Crystals of space group R3m that contain arsenic: density of states near the Fermi level and mean nearest-neighbour distance

This table holds calculated density of states near the Fermi level and mean nearest-neighbour distance for 10 crystals of space group R3m that contain arsenic. The method is PBEsol, the program GPAW. Mean atomic masses are taken from the formulas, not from the calculations.

| crystal | DOS within 0.2 eV of the Fermi level (states/eV per atom) | mean atomic mass (u) | mean nearest-neighbour distance (Å) |
|---|---|---|---|
| RuPbAs2 | 0.810 | 115 | 2.447 |
| RuSnAs2 | 0.601 | 92 | 2.433 |
| SnPbAs2 | 0.470 | 119 | 2.723 |
| ZnCoSi2As2 | 0.452 | 55 | 2.422 |
| CoAgSi2As2 | 0.452 | 62 | 2.421 |
| MgGeAsP | 0.354 | 51 | 2.423 |
| LaLuBiAs | 0.190 | 149 | 2.970 |
| SrAg4BiAs | 0.182 | 115 | 2.824 |
| BeGeAsP | 0.083 | 47 | 2.238 |
| B2AsN | 0.058 | 28 | 1.713 |

LaLuBiAs has the largest mean nearest-neighbour distance, 2.970 Å, and B2AsN the smallest, 1.713 Å. In most cases, the crystals with the larger mean nearest-neighbour distance also have the higher mean atomic mass. Against this tendency, MgGeAsP has a larger mean nearest-neighbour distance than CoAgSi2As2 (2.423 Å against 2.421 Å) and yet a lower mean atomic mass (51 u against 62 u). RuPbAs2 and MgGeAsP have nearly the same mean nearest-neighbour distance, 2.447 Å and 2.423 Å, but clearly different mean atomic masses, 115 u and 51 u.